## Crystals of three elements: computed formation energy and mean nearest-neighbour distance

The table below covers 11 crystals of three elements. Its columns give the formation energy and mean nearest-neighbour distance. None of these values was measured. They come from r2SCAN calculations in the unnamed code.

```
crystal,formation energy (eV/atom),mean nearest-neighbour distance (Å)
CoNiGe4 (R-3m),-0.08,2.42
YScSi (I4/mmm),-0.75,2.93
HfSi7C8 (R3m),-0.27,1.90
Al3In2N5 (Immm),-0.61,2.09
Cu2AuCl3 (P-3m1),-0.27,2.53
Si3Ge3N8 (Cc),-0.71,1.75
Cs3Ag3Bi2 (P-6m2),0.15,3.29
CoNi3Si8 (Cmmm),-0.40,2.30
CdSiP2 (I-42d),-0.29,2.33
YAl2N3 (Immm),-1.33,2.07
Na3TaSe4 (I-43m),-1.16,2.65
```

Of all crystals here, Cs3Ag3Bi2 has the largest mean nearest-neighbour distance: 3.29 Å. Si3Ge3N8 has the smallest mean nearest-neighbour distance: 1.75 Å. In this table, the mean nearest-neighbour distance and the formation energy show no clear relation. Here is a pair with almost the same mean nearest-neighbour distance: Al3In2N5 at 2.09 Å, YAl2N3 at 2.07 Å. The formation energy tells them apart. It is -0.61 eV/atom for Al3In2N5 and -1.33 eV/atom for YAl2N3.